### Results for crystals that contain gallium: mean nearest-neighbour distance and density

The table below lists the mean nearest-neighbour distance and density I have calculated so far for 8 crystals that contain gallium, using WC in SIESTA. The mean atomic mass column is taken from the formulas and not from any of the runs.

```
crystal      structure  mean nearest-neighbour distance (Å)  mean atomic mass (u)  density (g/cm³)
GaInTe2           I222                                 2.89                 109.9             6.24
GaIn3Sb3P         Amm2                                 2.62                 101.3             5.41
NaGa2AgTe4         I-4                                 2.70                  97.6             5.02
GaIn6SbAs6         R3m                                 2.63                  95.0             5.48
Ga2AgAsSe2       I-4m2                                 2.49                  80.0             5.44
Al2Ga3Sb3N2         Cm                                 2.18                  65.6             5.41
GaAl3As4           R3m                                 2.47                  56.3             4.02
KNaGa2O4          C2/m                                 2.14                  33.2             4.81
```

Broadly, a crystal with a higher density also has a higher mean atomic mass in these results. I note an exception in GaIn6SbAs6 compared with GaIn3Sb3P: its density is higher (5.48 g/cm³ versus 5.41 g/cm³), while its mean atomic mass is lower (95.0 u versus 101.3 u). I see a further case with Ga2AgAsSe2 and NaGa2AgTe4: Ga2AgAsSe2 has the higher density (5.44 g/cm³, compared with 5.02 g/cm³ for NaGa2AgTe4), but its mean atomic mass is lower, at 80.0 u against 97.6 u. Density is the mean atomic mass divided by the volume per atom. The atoms of NaGa2AgTe4 are heavier than those of Ga2AgAsSe2, but its volume per atom is 32.290 Å³ against 24.443 Å³, and this is why NaGa2AgTe4 ends up the less dense of the two. I split the table: the mean density is 5.71 g/cm³ for the 3 crystals that contain indium and 4.94 g/cm³ for the remaining ones. GaInTe2 comes out with the highest density in the table, 6.24 g/cm³, while the lowest density, 4.02 g/cm³, belongs to GaAl3As4.